## Crystals of three elements, density and volume per atom

Calculated density and volume per atom for 18 crystals of three elements (bond-order, LAMMPS). Unlike the other columns, the mean atomic mass follows from the formula alone.

| crystal | structure | density (g/cm³) | volume per atom (Å³) | mean atomic mass (u) |
|---|---|---|---|---|
| Cd8Te5Se3 | Pm | 5.85 | 31.47 | 110.9 |
| Cd2TeSe | F-43m | 5.85 | 30.60 | 107.8 |
| ZnCd4Te5 | R3m | 5.86 | 32.67 | 115.3 |
| ZnCd2Te3 | Cc | 5.88 | 31.66 | 112.2 |
| Cd3TeSe2 | Cmc2_1 | 5.83 | 29.57 | 103.8 |
| Zn2CdTe3 | I-4m2 | 5.88 | 29.47 | 104.3 |
| Cd4TeSe3 | P3m1 | 5.82 | 29.05 | 101.8 |
| ZnCdTe2 | I-42d | 5.89 | 30.52 | 108.2 |
| Cd2TeSe | C222 | 5.85 | 30.61 | 107.8 |
| Cd2TeSe | C2 | 5.85 | 30.63 | 107.8 |
| Cd4Te3Se | Cm | 5.85 | 32.32 | 113.9 |
| Cd4Te3Se | Pmm2 | 5.86 | 32.28 | 113.9 |
| Cd2TeSe | P-4m2 | 5.85 | 30.63 | 107.8 |
| Cd6TeSe5 | R3 | 5.82 | 28.48 | 99.7 |
| Zn3CdTe4 | P6_3mc | 5.87 | 28.96 | 102.4 |
| ZnCdTe2 | Pmn2_1 | 5.88 | 30.58 | 108.2 |
| ZnCd2Te3 | Cmc2_1 | 5.88 | 31.69 | 112.2 |
| Cd4Te3Se | Pm | 5.85 | 32.33 | 113.9 |

Of all entries, ZnCd4Te5 shows the largest volume per atom (32.67 Å³) and Cd6TeSe5 the smallest (28.48 Å³). There is a general tendency here for a higher mean atomic mass to go with a larger volume per atom. Against the trend, ZnCdTe2 (I-42d) has a volume per atom of 30.52 Å³, smaller than the 30.61 Å³ of Cd2TeSe (C222), even though its mean atomic mass of 108.2 u is higher than the 107.8 u of Cd2TeSe (C222).